### Results for point defects in crystals that contain oxygen: distance to the site's neighbours and gap between filled and empty levels

The table below lists the distance to the site's neighbours and gap between filled and empty levels of 9 point defects in crystals that contain oxygen, calculated with PBEsol in the unnamed plane-wave code.

| crystal | crystal structure | defect | mean distance to neighbours (Å) | gap between filled and empty levels (eV) |
|---|---|---|---|---|
| Ca3SnO | Pm-3m | Bi-doped, cell of 40 atoms | 3.42 | 0.00 |
| K6Si2O7 | P2_1/c | F-doped, cell of 30 atoms | 1.70 | 0.00 |
| MgZn6CdO8 | Cm | 5.56% Al | 1.81 | 0.00 |
| TaInO4 | P2/c | 3.12% H | 2.11 | 0.09 |
| CdSnO3 | Pnma | 8.33% Se | 2.52 | 0.14 |
| TiZnO3 | R3c | As-doped, cell of 40 atoms | 2.40 | 0.30 |
| ThHfSi2O8 | I-4m2 | F-doped, cell of 36 atoms | 1.62 | 0.36 |
| Bi2SeO2 | I4/mmm | As-doped, cell of 45 atoms | 1.97 | 0.56 |
| Ta2O5 | Pmmn | 6.25% Sb | 1.99 | 2.23 |

Knowing the gap between filled and empty levels of a crystal in this table gives no clear indication of its distance to the site's neighbours.